### Memo on density of states near the Fermi level, volume per atom and formation energy of crystals of space group P-3m1 that contain gallium

The density of states near the Fermi level, volume per atom and formation energy of 10 crystals of space group P-3m1 that contain gallium are tabulated below. I obtained them from calculations with PBEsol, carried out in GPAW.

| crystal | DOS within 0.2 eV of the Fermi level (states/eV per atom) | volume per atom (Å³) | formation energy (eV/atom) |
|---|---|---|---|
| Ga2PbH2 | 0.1 | 15.06 | 0.191 |
| Ga3Pt2 | 0.2 | 16.35 | −0.628 |
| Al2Ga | 0.4 | 16.74 | 0.001 |
| BaGa2H2 | 0.1 | 16.88 | −0.478 |
| GaAuS2 | 0.3 | 17.52 | −0.154 |
| Ga3Ag2 | 0.4 | 18.27 | 0.022 |
| GaAuSe2 | 0.4 | 20.03 | −0.131 |
| Ga4In2Au3 | 0.3 | 20.37 | −0.261 |
| GaAuTe2 | 0.4 | 24.15 | −0.087 |
| Ga2InBi3 | 0.5 | 26.32 | 0.085 |

The data show a positive link between volume per atom and density of states near the Fermi level, although some crystals may not follow it. I find that Ga4In2Au3 and Al2Ga break the tendency. Ga4In2Au3 has the larger volume per atom (20.37 Å³ to 16.74 Å³), while its density of states near the Fermi level, 0.3 states/eV per atom, is lower than that of Al2Ga, 0.4 states/eV per atom. I compared Al2Ga and BaGa2H2: the volume per atom is 16.74 Å³ for Al2Ga and 16.88 Å³ for BaGa2H2, nearly equal, while the density of states near the Fermi level is 0.4 states/eV per atom for Al2Ga and 0.1 states/eV per atom for BaGa2H2. Of all entries, Ga2InBi3 shows the largest volume per atom (26.32 Å³), while Ga2PbH2 shows the smallest volume per atom (15.06 Å³).